This update covers 10 crystals that contain oxygen, with the minimum direct gap and volume per atom of each calculated with rVV10 in the unnamed code.

| crystal | structure | minimum direct gap (eV) | volume per atom (Å³) |
|---|---|---|---|
| GeSnO4 | P-3m1 | 1.5 | 12.6 |
| SnO | wurtzite | 1.5 | 20.7 |
| CSO | R3m | 4.6 | 20.2 |
| Bi2SeO5 | Aem2 | 2.7 | 16.4 |
| TiO2 | Fd-3m | 3.2 | 24.9 |
| H6C8O | P2_1 | 2.8 | 9.5 |
| In2CdSnO4 | P4mm | 0.3 | 18.1 |
| Ca2TaBiO6 | Pmm2 | 2.0 | 16.8 |
| CO2 | Pbcn | 6.3 | 14.2 |
| ScTaPb2O6 | Pmm2 | 2.6 | 14.1 |

None of the other crystals reaches the minimum direct gap of CO2, which is 6.3 eV, and none goes below that of In2CdSnO4, which is 0.3 eV. As far as this table goes, the minimum direct gap and the volume per atom look unrelated. Averaged over the 3 crystals that contain carbon, the minimum direct gap is 4.6 eV. The other crystals average 2.0 eV.